### Lattice parameter c and Grüneisen parameter of crystals of space group P31m

Each row is one of 6 crystals of space group P31m, with its lattice parameter c and Grüneisen parameter as calculated with PBEsol in VASP.

| crystal | c (Å) | Grüneisen parameter at 300 K |
|---|---|---|
| Al6As5N | 6.2872 | 0.543 |
| Al6P5N | 6.0926 | 0.472 |
| Al6AsN5 | 5.2017 | 0.811 |
| Al6PN5 | 5.1700 | 0.765 |
| Al5BN6 | 4.8321 | 0.787 |
| AlB5N6 | 4.3049 | 0.839 |

There's a trend here: go to a larger lattice parameter c and the Grüneisen parameter tends to be smaller. Not every pair fits. With 6.2872 Å, Al6As5N has a larger lattice parameter c than Al6P5N (6.0926 Å), and still its Grüneisen parameter of 0.543 is larger than that of Al6P5N, 0.472. If we look down the Grüneisen parameter column, AlB5N6 has the largest Grüneisen parameter, 0.839, while Al6P5N has the smallest Grüneisen parameter, 0.472.